# Volume per atom and maximum atomic spin moment of crystals that contain tellurium

The following values of the volume per atom and maximum atomic spin moment refer to 16 crystals that contain tellurium and were obtained from PBE+U calculations performed with VASP.

```
crystal      structure  volume per atom (Å³)  max. spin moment of an atom (μB)
RbGd2Au3Te5       Cmcm                 34.14                              6.89
Eu2TeS          P4/mmm                 32.27                              6.73
BaGdCuTe3         Cmcm                 32.18                              6.88
GdTeF             Pnma                 26.41                              6.87
Sr4Cr6TeO16         C2                 17.65                              2.86
MnHg2TeO6          P-1                 16.52                              4.59
Fe2Te3O8          C2/c                 15.79                              3.74
MnTe2O6         P2_1/c                 15.45                              3.10
CsVTeO6           Imma                 14.66                              0.00
LiCr2Te2O10       C2/m                 14.58                              2.75
Ba2MnTeO6       I4/mmm                 14.35                              4.57
Mn3CdTeO8         Fdd2                 13.52                              4.57
Sr2CrTeO6          P-1                 13.36                              3.63
V2NiTe2O10         P-1                 12.30                              1.79
Mn2TeO6       P4_2/mnm                 11.45                              3.94
Li3Ni3TeO8        R-3m                 10.24                              1.68
```

Taken as a whole, the data suggest that a larger maximum atomic spin moment is usually accompanied by a larger volume per atom. Mn2TeO6 and CsVTeO6 illustrate that the relation is not strict: Mn2TeO6 has the larger maximum atomic spin moment of the two (3.94 μB against 0.00 μB), yet the smaller volume per atom (11.45 Å³ against 14.66 Å³).